## Computed surface energy and mean nearest-neighbour distance for films that contain vanadium

The table lists 10 films that contain vanadium. For each crystal it gives the surface energy and mean nearest-neighbour distance. All values were calculated with SevenNet-l3i5 in SevenNet.

| crystal | crystal structure | film | surface energy (J/m²) | mean nearest-neighbour distance (Å) |
|---|---|---|---|---|
| VPt3(111) | Cu3Au type | 9.0 Å | 1.5 | 2.6527 |
| VPt2(010) | Immm | 7.6 Å | 2.0 | 2.6430 |
| TiVMnFe(110) | P4mm | 6.1 Å | 2.2 | 2.4250 |
| V2CoRhGe2(100) | Pmn2_1 | 5.6 Å | 1.7 | 2.3955 |
| V4GaS8(001) | F-43m | 9.6 Å | 0.3 | 2.2936 |
| V8N(100) | P4_2/mnm | 17.2 Å | 2.5 | 2.1962 |
| ScV2BrN2(11-20) | P-6m2 | 7.8 Å | 0.3 | 2.0876 |
| ZrVWC2(11-20) | R3m | 9.3 Å | 3.1 | 2.0648 |
| VMoN2(10-10) | P-3m1 | 9.6 Å | 1.7 | 2.0551 |
| NbVO5(100) | Pmn2_1 | 5.6 Å | 0.4 | 1.7583 |

There is no clear trend of the surface energy with the mean nearest-neighbour distance in this table. The mean nearest-neighbour distance hardly differs between ScV2BrN2(11-20) and VMoN2(10-10). It is 2.0876 Å and 2.0551 Å. The surface energy is clearly different, at 0.3 J/m² and 1.7 J/m².